The table lists the maximum shift of a host atom, defect formation energy and outward shift of the neighbours of 14 point defects in crystals that contain nitrogen, calculated with PET-MAD-S 1.6 in UPET.

```
crystal     crystal structure                                                     defect  max. shift of a host atom (Å)  defect formation energy (eV)  mean outward shift of neighbours (Å)
Ga2CuSiN4               P-6m2                               Si vacancy, cell of 31 atoms                            0.8                           8.3                                 0.397
AlGa3As2N2               Cmm2          As-on-Ga antisite (site 1 of 2), cell of 32 atoms                            0.4                           1.8                                 0.351
ScCu2IN2                P-6m2                               Cu vacancy, cell of 23 atoms                            0.2                           0.9                                 0.120
Zr2Hf2CN2                 R3m                 Hf vacancy (6-fold site), cell of 27 atoms                            0.1                           4.9                                 0.115
Al2In2PN3                  Cm                         Al-on-P antisite, cell of 32 atoms                            0.2                           4.9                                 0.101
Zr2Ti3N5                 R-3m                 Ti vacancy (site 1 of 2), cell of 39 atoms                            0.1                           3.5                                 0.087
Ta2N                    P-31m                               Ta vacancy, cell of 26 atoms                            0.1                           0.9                                 0.073
SrN2                   I4/mmm                               Sr vacancy, cell of 23 atoms                            0.0                           0.7                                 0.035
Ga2PN                    P3m1                                N vacancy, cell of 35 atoms                            0.5                           2.0                                 0.031
ZrHfTi2N4               I-4m2  N vacancy (next to 2 Hf, 3 Ti and 1 Zr), cell of 31 atoms                            0.0                           3.0                                 0.026
TaNb4N5                 P-6m2                        Nb-on-Ta antisite, cell of 40 atoms                            0.0                           0.0                                 0.015
TiNbCN                   C2/m                        Ti-on-Nb antisite, cell of 32 atoms                            0.0                          -1.2                                -0.035
TaRuN                  P4/nmm                        Ta-on-Ru antisite, cell of 24 atoms                            0.1                          -1.5                                -0.053
HfTiN                    Cmmm                        Ti-on-Hf antisite, cell of 24 atoms                            0.1                           0.0                                -0.057
```

The outward shift of the neighbours ranges from -0.057 Å for the Ti-on-Hf antisite in HfTiN to 0.397 Å for the Si vacancy in Ga2CuSiN4. On the whole, the outward shift of the neighbours increases with the defect formation energy, though the trend admits exceptions. The N vacancy in ZrHfTi2N4 has a higher defect formation energy than the Cu vacancy in ScCu2IN2 (3.0 eV against 0.9 eV), yet its outward shift of the neighbours is smaller, at 0.026 Å against 0.120 Å. Another counterexample is the Al-on-P antisite in Al2In2PN3, whose defect formation energy is higher than that of the As-on-Ga antisite in AlGa3As2N2 (4.9 eV against 1.8 eV), while its outward shift of the neighbours, at 0.101 Å, is smaller than the 0.351 Å of the As-on-Ga antisite in AlGa3As2N2.

The defects considered carry no charge, and the reference for their energies is exchange of atoms with the pure elements.